Formation energy, net spin moment per atom and band gap on the k-point mesh of crystals of space group C2/m

The formation energy, net spin moment per atom and band gap on the k-point mesh given here for 10 crystals of space group C2/m were obtained by calculation, with PBE+U as the method and VASP as the code. Gaps under 0.1 eV are given as zero. The mean atomic mass is taken from the chemical formula and does not depend on the calculations.

```
crystal       formation energy (eV/atom)  net moment per atom (μB)  gap on the k-point mesh (eV)  mean atomic mass (u)
Gd2Ga2Ge5                          −0.40                      0.00                          0.00                 90.79
Cs2Rb4Fe2O5                        −1.45                      0.00                          1.85                 61.49
Rb6Mn2O5                           −1.47                      0.00                          0.55                 54.05
Rb2Nb4Co2O13                       −2.63                      0.29                          1.95                 41.35
V3Cu4SbO8                          −1.65                      0.12                          1.36                 41.05
BaMn3O6                            −2.21                      1.10                          0.00                 39.81
MnCo4SbO8                          −1.63                      0.29                          0.25                 38.60
NaV4O8                             −2.40                      0.08                          1.05                 27.29
K2CoS2O6                           −1.87                      0.00                          2.86                 27.02
Li3Mn3O4F4                         −2.56                      0.86                          0.92                 23.26
```

The two properties tend to move in opposite directions: where the formation energy is higher, the net spin moment per atom is usually smaller. One exception is BaMn3O6 compared with Rb2Nb4Co2O13. Although the formation energy of BaMn3O6 is higher, at −2.21 eV/atom against −2.63 eV/atom, its net spin moment per atom of 1.10 μB is larger than the 0.29 μB of Rb2Nb4Co2O13. Of the crystals in the table, Gd2Ga2Ge5 has the highest formation energy, at −0.40 eV/atom, and Rb2Nb4Co2O13 the lowest formation energy, at −2.63 eV/atom.